**Density and formation energy of crystals that contain tantalum**

Calculations with PBEsol in VASP 6.6.1 supply the density and formation energy of 7 crystals that contain tantalum, which the following table sets side by side. The mean atomic mass does not come from the calculations. It follows directly from the chemical formula.

```
crystal       structure  density (g/cm³)  formation energy (eV/atom)  mean atomic mass (u)
ScTaPb2            Amm2            11.96                        0.16                   160
TaNb2       cubic Laves            11.23                        0.12                   122
Ta3BeGa            Cmmm            13.75                       -0.26                   124
YTaSi2           Pmc2_1             7.77                       -0.61                    82
Ta3Nb3As5P           Cm            10.08                       -0.73                   102
TaSi2GeO8          Pmm2             5.58                       -2.23                    36
Y2TaNbO8             P1             6.84                       -3.27                    48
```

Where the density is higher, the mean atomic mass tends to be higher too. With a density of 13.75 g/cm³, Ta3BeGa outranks ScTaPb2 at 11.96 g/cm³. Its mean atomic mass, however, comes out lower: 124 u for Ta3BeGa against 160 u for ScTaPb2. ScTaPb2 has the heavier atoms, yet it is the less dense of the two. The reason is that its atoms take up more room, with a volume per atom of 22.224 Å³ against 15.018 Å³ for Ta3BeGa, and density is mean atomic mass divided by volume per atom. The density ranges from 5.58 g/cm³ for TaSi2GeO8 up to 13.75 g/cm³ for Ta3BeGa.